Here 7 point defects in crystals that contain ruthenium are set out with their outward shift of the neighbours, maximum shift of a host atom and defect formation energy. None of these figures is measured: each was computed with SevenNet-l3i5 in SevenNet 0.13.0.

| crystal | crystal structure | defect | mean outward shift of neighbours (Å) | max. shift of a host atom (Å) | defect formation energy (eV) |
|---|---|---|---|---|---|
| IrRuO4 | P-42_1m | Ru-on-Ir antisite, cell of 24 atoms | -0.02 | 0.027 | -0.55 |
| Ir6Ru | C2/m | Ir vacancy (next to 9 Ir and 3 Ru), cell of 27 atoms | -0.04 | 0.061 | 1.31 |
| MgRuSn4 | I4/mcm | Ru vacancy, cell of 23 atoms | 0.03 | 0.063 | 1.39 |
| RuSi | CsCl type | Si vacancy, cell of 31 atoms | 0.06 | 0.100 | -0.09 |
| Al2Ru | I4/mmm | Ru-on-Al antisite, cell of 27 atoms | -0.03 | 0.205 | 3.30 |
| TaNbRu6 | C2/m | Ru vacancy (next to 1 Nb, 8 Ru and 3 Ta), cell of 31 atoms | -0.07 | 0.256 | 1.54 |
| RuC2 | Pmmn | C vacancy, cell of 23 atoms | 0.06 | 1.237 | 2.90 |

The highest defect formation energy in the table belongs to the Ru-on-Al antisite in Al2Ru, at 3.30 eV, and the lowest to the Ru-on-Ir antisite in IrRuO4, at -0.55 eV. Crystals with a larger maximum shift of a host atom tend, on the whole, to have a higher defect formation energy as well. Compare the Si vacancy in RuSi with the Ir vacancy in Ir6Ru. The maximum shift of a host atom of the Si vacancy in RuSi is larger (0.100 Å against 0.061 Å), while its defect formation energy is lower (-0.09 eV against 1.31 eV). All defects are taken as neutral, with energies referred to atoms exchanged with the pure elements.